Effective electron mass and band gap of crystals of four elements

The table lists the effective electron mass and band gap of 7 crystals of four elements. All values were calculated with TPSS in Quantum ESPRESSO. The crystal structures were relaxed beforehand with PBEsol. This is a different method.

| crystal | electron mass (mₑ) | band gap (eV) |
|---|---|---|
| YScP2O8 (I-4m2) | 3.189 | 4.751 |
| Sr2HfTiO6 (Pmm2) | 1.435 | 2.635 |
| NaLaTi2O6 (P4/mmm) | 0.624 | 2.208 |
| BaSrTi2O6 (Amm2) | 0.606 | 2.084 |
| MgZn6HgS8 (P3m1) | 0.218 | 1.302 |
| Zn2CdHgS4 (Cm) | 0.129 | 1.056 |
| Zn6CdHgS8 (P3m1) | 0.194 | 1.045 |

On the whole, the effective electron mass is larger in crystals whose band gap is larger. The trend is not without exceptions. Zn2CdHgS4 is an exception. Its band gap is larger than that of Zn6CdHgS8 (1.056 eV against 1.045 eV). Yet its effective electron mass, 0.129 mₑ, is smaller than that of Zn6CdHgS8, 0.194 mₑ. Of all entries, the band gap of YScP2O8 is largest (4.751 eV). That of Zn6CdHgS8 is smallest (1.045 eV). Of these crystals, 3 contain sulfur. Their mean band gap is 1.134 eV. For the others, it is 2.920 eV.